**Table of density of states near the Fermi level, product of resistivity and mean free path and Drude plasma energy for crystals that contain gallium**

The density of states near the Fermi level, product of resistivity and mean free path and Drude plasma energy of 12 crystals that contain gallium were obtained from r2SCAN calculations run in the unnamed plane-wave code, and the results are tabulated here.

| crystal | structure | DOS within 0.2 eV of the Fermi level (states/eV per atom) | resistivity × mean free path (×10⁻¹⁶ Ω m²) | Drude plasma energy (eV) |
|---|---|---|---|---|
| Ga2InAsN2 | P3m1 | 0.087 | 61.8 | 2.141 |
| AlGaAu | half-Heusler | 0.277 | 10.0 | 8.040 |
| Ga2Au | antifluorite | 0.292 | 10.5 | 7.725 |
| GaInAg2 | P4/mmm | 0.313 | 8.3 | 9.184 |
| Zr2GaSb3 | P-4m2 | 0.334 | 22.4 | 3.871 |
| GaInSb2 | C222 | 0.365 | 11.2 | 7.583 |
| LaGa3Pt | I4mm | 0.422 | 15.0 | 4.676 |
| Ga3InN | Pm-3m | 0.458 | 10.2 | 5.939 |
| CaGa | Cmcm | 0.525 | 17.4 | 4.128 |
| BaZn3Ga | I4mm | 0.535 | 14.5 | 4.874 |
| LaGa3Rh | I4mm | 0.562 | 12.0 | 4.956 |
| Zr2Ga | I4/mcm | 0.889 | 12.3 | 4.118 |

The Drude plasma energy and the density of states near the Fermi level appeared unrelated across the table. For CaGa the Drude plasma energy was 4.128 eV and the density of states near the Fermi level 0.525 states/eV per atom. For Zr2Ga the Drude plasma energy was almost the same, 4.118 eV, while the density of states near the Fermi level was clearly different, 0.889 states/eV per atom.